The table lists the minimum direct gaps of 13 crystals of three elements, calculated with PBEsol in FLEUR. Mean atomic masses come from the formulas, not from the calculations.

```
crystal	structure	mean atomic mass (u)	minimum direct gap (eV)
NaTaN2	R-3m	57.99	1.876
Ba2HfO4	I4/mmm	73.88	3.534
Mg2ZnO3	P-3m1	27.00	3.155
HfTi3O8	C2/m	37.51	1.950
Al3GaO6	R-3	24.67	4.750
RbLiS	P6_3/mmc	41.49	2.447
Sr2TiO4	I4/mmm	41.01	2.131
Ca4As2O	I4/mmm	46.59	1.341
Na4H3F	Pm-3m	14.25	4.575
TiSn3S8	R-3m	55.04	0.470
CaZrO3	cubic perovskite	35.86	3.569
Al2In3P5	R3m	55.33	1.175
Si3SnO8	Cmmm	27.58	3.330
```

The largest minimum direct gap in the table belongs to Al3GaO6, at 4.750 eV, and the smallest to TiSn3S8, at 0.470 eV. The mean atomic mass and the minimum direct gap tend to move in opposite directions: a higher mean atomic mass usually goes with a smaller minimum direct gap. Ba2HfO4 departs from this pattern relative to HfTi3O8. Its mean atomic mass is higher, 73.88 u against 37.51 u, while its minimum direct gap is larger, 3.534 eV against 1.950 eV. The 3 crystals that contain titanium have a mean minimum direct gap of 1.517 eV, the others one of 2.975 eV.